## Degree of spin polarisation near the Fermi level and formation energy for a set of crystals that contain nickel

The data cover 14 crystals that contain nickel. For each one the table gives the degree of spin polarisation near the Fermi level and formation energy. We calculated them with PBE, using VASP 6.6.1.

```
crystal,degree of spin polarisation (%),formation energy (eV/atom)
Al5CoNi4 (P4/m),2.28,-0.646
AlNiCu3 (R3m),18.71,-0.014
MnAl2Ni (P4/mmm),21.73,-0.479
CdNiS2 (R3m),32.26,-0.312
Mn3Ni3AsP2 (P-6),42.54,-0.467
AlCoNi2 (R3m),49.86,-0.105
InNi3 (Cu3Au type),53.00,-0.052
Fe3Ni5 (Pmm2),64.86,-0.029
Fe3Ni5Pt2 (C2/m),67.94,-0.070
FeCoNiPd (P4mm),69.38,0.007
CoNiPt (P3m1),71.13,-0.002
CoNi2Cu2 (I4/mmm),72.10,0.091
Ni3Pd (C2/m),78.74,0.030
NiPd (NiAs type),78.91,0.076
```

The formation energy is highest for CoNi2Cu2 and lowest for Al5CoNi4. The values are 0.091 eV/atom and −0.646 eV/atom. In most cases, the degree of spin polarisation near the Fermi level is higher where the formation energy is higher. This is a tendency, not a rule. The trend does not hold for AlNiCu3 and AlCoNi2. Formation energy: −0.014 eV/atom for AlNiCu3, −0.105 eV/atom for AlCoNi2. Degree of spin polarisation near the Fermi level: 18.71 % for AlNiCu3, 49.86 % for AlCoNi2. So AlNiCu3 has the higher formation energy, but its degree of spin polarisation near the Fermi level is lower. For the 4 crystals that contain aluminium, the formation energy averages −0.311 eV/atom. For the remaining crystals it averages −0.073 eV/atom.